# Table of minimum direct gap and electron affinity for films with (100) faces that contain nitrogen

The table below holds the minimum direct gap and electron affinity for 7 films with (100) faces that contain nitrogen. All values are computed with HSE06@PBE in GPAW. Before these calculations, the crystal structures were relaxed with PBEsol.

| crystal | crystal structure | film | minimum direct gap (eV) | electron affinity (eV) |
|---|---|---|---|---|
| Ga2InN3(100) | Cmc2_1 | 14.9 Å | 2.286 | 4.6 |
| AlGa2P2N(100) | Imm2 | 5.4 Å | 1.093 | 4.5 |
| InAlN2(100) | Pmn2_1 | 8.2 Å | 2.274 | 4.0 |
| Al2B3N5(100) | C2 | 12.5 Å | 5.032 | 1.6 |
| CsCNO(100) | Pnma | 7.8 Å | 5.648 | 1.0 |
| ZnSiN2(100) | Pna2_1 | 7.9 Å | 3.457 | 3.1 |
| GaAlN2(100) | Pmn2_1 | 7.9 Å | 3.517 | 3.1 |

Of all the crystals here, Ga2InN3(100) has the largest electron affinity (4.6 eV) and CsCNO(100) the smallest electron affinity (1.0 eV). Most crystals with a larger minimum direct gap come out with a smaller electron affinity. This does not hold for Ga2InN3(100) and AlGa2P2N(100): Ga2InN3(100) has the larger minimum direct gap of the two, 2.286 eV against 1.093 eV, and still the larger electron affinity, 4.6 eV against 4.5 eV. For the 3 crystals that contain gallium, the electron affinity averages 4.1 eV, against 2.4 eV for the remaining ones.